Crystals that contain silicon, calculated band gaps

We ran B3PW91 calculations in PySCF for 15 crystals that contain silicon and report their band gaps in the following table. The relaxation of the structures was carried out with PBEsol, before the calculations reported here. The mean atomic mass is not a result of the calculations. It follows directly from the formula.

```
crystal,structure,band gap (eV),mean atomic mass (u)
Li2SiN2,I4/mmm,2.2,14.00
Si3Ge,R3m,1.6,39.22
SiGe,P3m1,1.5,50.36
SiGe,Pmma,1.4,50.36
Si3Ge5,R3m,1.5,55.93
Si3Ge5,P-43m,1.4,55.93
SiGe2,C2/m,1.5,57.78
Si2Sn,P-3m1,0.9,58.29
SiPbS4,I-4,2.1,60.59
SiGe3,P-6m2,1.2,61.49
SiGe3,P3m1,1.1,61.49
Si3Ge4Sn,P-43m,1.5,61.69
SiGe7,P3m1,1.0,67.06
Si3Ge3Sn2,P3m1,0.0,67.45
SiSn,wurtzite,1.2,73.40
```

As a rule, the mean atomic mass tends to be lower where the band gap is larger. Compare SiPbS4 and SiGe (Pmma): SiPbS4 has a larger band gap, 2.1 eV against 1.4 eV, and still its mean atomic mass of 60.59 u is higher than the 50.36 u of SiGe (Pmma). Likewise, Si3Ge4Sn has a larger band gap than Si2Sn, at 1.5 eV compared with 0.9 eV, and still its mean atomic mass is higher, with 61.69 u for Si3Ge4Sn against 58.29 u for Si2Sn.